### Overview of volume per atom and density for crystals that contain indium

This page gives calculated volume per atom and density for 13 crystals that contain indium. The calculations were done in VASP 6.6.1 at the PBEsol level.

```
crystal               volume per atom (Å³)  density (g/cm³)
Al7InP8 (R3m)                       21.041             2.72
Al2GaInS6 (Pm)                      22.763             3.14
ZnInCdCuS4 (I-4)                    21.306             4.72
Sc2Al2InN5 (R-3m)                   10.315             5.29
AlIn3Sb2As2 (C2)                    29.797             5.33
AlGa3In2Sb3As3 (Cm)                 27.328             5.35
AlInSe3 (R32)                       22.882             5.50
GaInB2N4 (Amm2)                      9.197             5.92
MgAlIn3CdO8 (R3m)                   12.546             6.01
Ba3Zr3In2C2 (P-4m2)                 24.691             6.32
YSc3Ga3In2Sb9 (P31m)                25.489             6.36
GaInHgTe4 (Ama2)                    32.976             6.44
ScIn2BN4 (C2/m)                     10.824             6.55
```

In this table the volume per atom and the density do not seem to be related in any clear way. The density follows from two numbers: the mean atomic mass and the volume per atom. Divide the first (in u) by the second (in Å³) and multiply by 1.6605 to get g/cm³. Looking at the 7 crystals that contain aluminium, their density averages 4.76 g/cm³. The other crystals average 6.05 g/cm³. Not every crystal in this list is necessarily one that can be made, since calculations of this kind don't show that, and some exist only on paper.